**Computed band gap, volume per atom and density for crystals that contain sodium**

In VASP 6.6.1, with HSE06, the band gap, volume per atom and density were calculated for 10 crystals that contain sodium, and the table reports the results. The mean atomic mass is not a calculated result but follows from the formula.

| crystal | band gap (eV) | mean atomic mass (u) | volume per atom (Å³) | density (g/cm³) |
|---|---|---|---|---|
| NaAlCd2Te4 (I-42m) | 2.000 | 98 | 34.8 | 4.68 |
| NaNbO3 (cubic perovskite) | 2.997 | 33 | 12.1 | 4.48 |
| Na2HgSnTe2S2 (Fmm2) | 0.714 | 86 | 32.5 | 4.38 |
| Na2TiZnSe3S (Cm) | 1.614 | 54 | 24.5 | 3.63 |
| Na2MgSnSe3S (Cm) | 2.053 | 57 | 28.9 | 3.29 |
| NaMg2AlSe4 (I-42m) | 3.563 | 52 | 26.4 | 3.26 |
| NaGaS2 (I-42d) | 3.843 | 39 | 23.1 | 2.82 |
| NaCN (Pmmn) | 6.863 | 16 | 16.2 | 1.68 |
| Na4PC4N3 (Fmm2) | 4.583 | 18 | 18.5 | 1.60 |
| Na2PC2N (Pmm2) | 3.668 | 19 | 20.3 | 1.56 |

Among these crystals, NaAlCd2Te4 has the largest volume per atom, at 34.8 Å³, while NaNbO3 has the smallest, at 12.1 Å³. The volume per atom and the mean atomic mass tend to rise together: crystals with a larger volume per atom mostly show a higher mean atomic mass. Compare Na4PC4N3 and NaNbO3. Although the volume per atom of Na4PC4N3 is larger (18.5 Å³ against 12.1 Å³), its mean atomic mass (18 u) is lower than the 33 u of NaNbO3.